For 18 crystals of space group P4/mmm that contain oxygen, we calculated the volume per atom and density with PBE, using the unnamed code, and collect the results here. No calculation is needed for the mean atomic mass, which the formula fixes.

```json
[
  {"crystal": "TaBiO", "volume per atom (Å³)": 18.88, "mean atomic mass (u)": 135.3, "density (g/cm³)": 11.903},
  {"crystal": "NaTa3O2", "volume per atom (Å³)": 15.28, "mean atomic mass (u)": 99.6, "density (g/cm³)": 10.830},
  {"crystal": "Zr2Ta3O2", "volume per atom (Å³)": 16.88, "mean atomic mass (u)": 108.2, "density (g/cm³)": 10.643},
  {"crystal": "TaSnO", "volume per atom (Å³)": 21.21, "mean atomic mass (u)": 105.2, "density (g/cm³)": 8.237},
  {"crystal": "TaNbO", "volume per atom (Å³)": 19.73, "mean atomic mass (u)": 96.6, "density (g/cm³)": 8.130},
  {"crystal": "SnBi2O5", "volume per atom (Å³)": 18.23, "mean atomic mass (u)": 77.1, "density (g/cm³)": 7.019},
  {"crystal": "ZrPb2O3", "volume per atom (Å³)": 22.29, "mean atomic mass (u)": 92.3, "density (g/cm³)": 6.874},
  {"crystal": "CoNiO2", "volume per atom (Å³)": 9.43, "mean atomic mass (u)": 37.4, "density (g/cm³)": 6.585},
  {"crystal": "In4O", "volume per atom (Å³)": 24.73, "mean atomic mass (u)": 95.1, "density (g/cm³)": 6.383},
  {"crystal": "La2Y2O", "volume per atom (Å³)": 26.12, "mean atomic mass (u)": 94.3, "density (g/cm³)": 5.997},
  {"crystal": "ZnSbO", "volume per atom (Å³)": 20.14, "mean atomic mass (u)": 67.7, "density (g/cm³)": 5.582},
  {"crystal": "ZnCd3SO", "volume per atom (Å³)": 23.10, "mean atomic mass (u)": 75.1, "density (g/cm³)": 5.399},
  {"crystal": "Ga2Ge3O", "volume per atom (Å³)": 20.72, "mean atomic mass (u)": 62.2, "density (g/cm³)": 4.986},
  {"crystal": "V2SO", "volume per atom (Å³)": 12.69, "mean atomic mass (u)": 37.5, "density (g/cm³)": 4.906},
  {"crystal": "ZnGeO2", "volume per atom (Å³)": 16.93, "mean atomic mass (u)": 42.5, "density (g/cm³)": 4.169},
  {"crystal": "Si3O2", "volume per atom (Å³)": 12.96, "mean atomic mass (u)": 23.3, "density (g/cm³)": 2.980},
  {"crystal": "SrAl2O2", "volume per atom (Å³)": 20.59, "mean atomic mass (u)": 34.7, "density (g/cm³)": 2.800},
  {"crystal": "GaO4", "volume per atom (Å³)": 17.80, "mean atomic mass (u)": 26.7, "density (g/cm³)": 2.494}
]
```

Broadly, a higher density goes with a higher mean atomic mass in this set. Despite a density of 6.585 g/cm³, higher than the 5.399 g/cm³ of ZnCd3SO, CoNiO2 has a mean atomic mass of 37.4 u, which is lower than the 75.1 u of ZnCd3SO. The volume per atom of ZnCd3SO, 23.10 Å³, exceeds that of CoNiO2, 9.43 Å³. This is why ZnCd3SO is the less dense crystal, even with heavier atoms. SnBi2O5 is another exception: its density of 7.019 g/cm³ is higher than the 6.383 g/cm³ of In4O, yet its mean atomic mass of 77.1 u is lower than the 95.1 u of In4O. More room per atom explains why In4O is less dense than SnBi2O5 despite its heavier atoms. The volume per atom is 24.73 Å³ for In4O and 18.23 Å³ for SnBi2O5. In this set, the density is highest for TaBiO (11.903 g/cm³) and lowest for GaO4 (2.494 g/cm³). Taken as a group, the 5 crystals that contain tantalum have a mean density of 9.949 g/cm³, while the others have one of 5.090 g/cm³.